Here we collect 7 crystals that contain bismuth. For each, the effective hole mass and band gap were calculated with LDA, using PySCF. The crystal structures used here had been relaxed beforehand with PBE+D3(BJ).

| crystal | hole mass (mₑ) | band gap (eV) |
|---|---|---|
| BiSbTe2S (R3m) | 0.186 | 0.5 |
| Bi2Sb2Te3S3 (Cm) | 0.188 | 0.4 |
| Bi2SeS2 (Pm) | 0.236 | 0.3 |
| BiTeCl (P6_3mc) | 0.587 | 1.0 |
| BiBrO (P4/nmm) | 0.995 | 1.9 |
| BiClO (P4/nmm) | 1.116 | 2.4 |
| Bi2S3 (Pnma) | 1.269 | 1.0 |

The largest effective hole mass in the table belongs to Bi2S3 (1.269 mₑ). The smallest effective hole mass belongs to BiSbTe2S (0.186 mₑ). There is a general tendency for the band gap to be larger in crystals whose effective hole mass is larger. Compare Bi2SeS2 with BiSbTe2S. Although the effective hole mass of Bi2SeS2 (0.236 mₑ) is larger than that of BiSbTe2S (0.186 mₑ), the band gap of Bi2SeS2 (0.3 eV) is smaller than that of BiSbTe2S (0.5 eV).